Listed are 9 point defects in crystals that contain oxygen. For each, maximum atomic spin moment and gap between filled and empty levels were calculated with r2SCAN, using VASP.

| crystal | crystal structure | defect | max. spin moment of an atom (μB) | gap between filled and empty levels (eV) |
|---|---|---|---|---|
| Ba3MgNb2O9 | P-3m1 | 16.7% Ti | 0.086 | 0.000 |
| TiO2 | P6_422 | 16.7% F | 0.441 | 0.000 |
| Mg3ZnO4 | Cmmm | Mg vacancy (site 1 of 2), cell of 31 atoms | 0.231 | 0.000 |
| MgO2 | Pa-3 | Te-doped, cell of 48 atoms | 0.180 | 0.064 |
| LiNbO3 | R-3 | Hg-doped, cell of 40 atoms | 0.353 | 0.283 |
| Y2Ti2O7 | Fd-3m | Li interstitial, cell of 45 atoms | 0.236 | 0.395 |
| BiVO4 | I4_1/a | middle pair of Cl dopants, cell of 24 atoms | 0.973 | 1.116 |
| MgVO2 | C2/m | Sr-doped, cell of 32 atoms | 2.523 | 1.291 |
| SnSiO4 | Cmmm | 3.12% N | 0.629 | 2.245 |

In most cases, the larger the gap between filled and empty levels, the larger the maximum atomic spin moment. The tendency does not hold for Te-doped MgO2 compared with TiO2 with 16.7% F. Although Te-doped MgO2 has the larger gap between filled and empty levels (0.064 eV, against 0.000 eV for TiO2 with 16.7% F), its maximum atomic spin moment of 0.180 μB is smaller than the 0.441 μB of TiO2 with 16.7% F.